### Calculated net spin moment per atom, degree of spin polarisation near the Fermi level and mean nearest-neighbour distance of crystals that contain manganese

The net spin moment per atom, degree of spin polarisation near the Fermi level and mean nearest-neighbour distance given here for 12 crystals that contain manganese were obtained by calculation, with PBEsol as the method and Quantum ESPRESSO 7.5 as the code.

```
crystal                net moment per atom (μB)  degree of spin polarisation (%)  mean nearest-neighbour distance (Å)
KMnCu3S4 (P-43m)                          0.333                              100                                 2.29
Mn3In2Ru3C2 (P-4m2)                       0.594                               27                                 2.13
MnPt (CsCl type)                          2.230                               40                                 2.66
MnPdSi (P-62m)                            0.860                               26                                 2.40
Mn2NiCuSb2 (R3m)                          1.433                                1                                 2.53
La2HfMnO6 (P4/mmm)                        0.260                               50                                 2.10
MnHgSi (half-Heusler)                     1.459                               37                                 2.66
Mn2NiSe2S (P3m1)                          1.294                               28                                 2.42
Mn2P (P-62m)                              1.148                               46                                 2.29
Mn2FeSn (Ama2)                            1.317                               25                                 2.48
MnPtAs (P4_2/mmc)                         1.462                                7                                 2.59
MnFe3Pd2Pt2 (Pmmm)                        1.686                               45                                 2.61
```

The two properties tend to move together: where the net spin moment per atom is larger, the mean nearest-neighbour distance is usually larger too. Not every pair fits the tendency. The net spin moment per atom of MnFe3Pd2Pt2 (1.686 μB) is larger than that of MnHgSi (1.459 μB), but the mean nearest-neighbour distance of MnFe3Pd2Pt2, 2.61 Å, is smaller than the 2.66 Å found for MnHgSi.